The table below lists the band gaps of 15 crystals that contain indium, which we calculate with B3LYP in VASP. Before these calculations, the crystal structures are relaxed with PBEsol. The formula fixes the mean atomic mass, so this column does not depend on the calculations.

\begin{tabular}{lrrr}
\hline
crystal & structure & band gap (eV) & mean atomic mass (u) \\
\hline
YSc2InN4 & P2/m & 2.3 & 43.71 \\
AlGaIn2As4 & P-42m & 1.5 & 78.25 \\
InHO2 & Pmn2\_1 & 4.0 & 36.96 \\
ScInN2 & Pmmm & 2.7 & 46.95 \\
Sr6AlInN6 & P-6 & 1.8 & 53.68 \\
ScInN2 & Cmmm & 2.8 & 46.95 \\
GaInAsP & Cm & 1.1 & 72.61 \\
Al2GaIn9N12 & P31m & 1.7 & 55.21 \\
Al2InN3 & I-4m2 & 3.5 & 35.13 \\
GaIn3N4 & P-4m2 & 1.3 & 58.78 \\
Sr3InN3 & P6\_3/m & 1.7 & 59.96 \\
LiInTe2 & P3m1 & 1.0 & 94.24 \\
ScGa2InN4 & P-42m & 3.4 & 44.41 \\
Sc4AlInN6 & Cm & 2.2 & 33.81 \\
GaInCu2O4 & P-3m1 & 2.3 & 46.95 \\
\hline
\end{tabular}

The band gap is largest for InHO2, at 4.0 eV, and smallest for LiInTe2, at 1.0 eV. Where the band gap is larger, the mean atomic mass is mostly lower. The tendency does not hold for ScInN2 (Cmmm) and Sc4AlInN6. With 2.8 eV against 2.2 eV, ScInN2 (Cmmm) has the larger band gap, yet its mean atomic mass is higher: 46.95 u against 33.81 u.

The calculations do not establish that all of these crystals can be made. Several of them exist only in theory.